Below are band gaps of 11 crystals that contain lithium. The values come from LDA calculations run in Quantum ESPRESSO. Geometry came from a prior PBEsol relaxation. The mass column is derived from the formula alone. Band gaps calculated with LDA usually fall short of measured band gaps.

```
crystal,mean atomic mass (u),band gap (eV)
LiMg2Mn3O8 (R3m),25,0.000
LiC6 (P6/mmm),11,0.000
RbLi2CuS2 (P-6m2),38,0.000
Li2FeCoO4 (C2/m),24,0.000
Li2CuAgS2 (P-6m2),42,0.150
LiSe2C (P2_1/c),44,0.403
Na5LiS6 (Amm2),26,0.512
CaLiN (Pnma),20,1.544
Li4Sn2SO5 (Cm),31,1.949
NaLiV2O6 (C2/c),23,3.061
Li2ZnO2 (P-3m1),22,3.109
```

No clear link between mean atomic mass and band gap appears in these data. Averaged over the 5 crystals that contain oxygen, band gap is 1.624 eV. Over the remaining crystals it is 0.435 eV.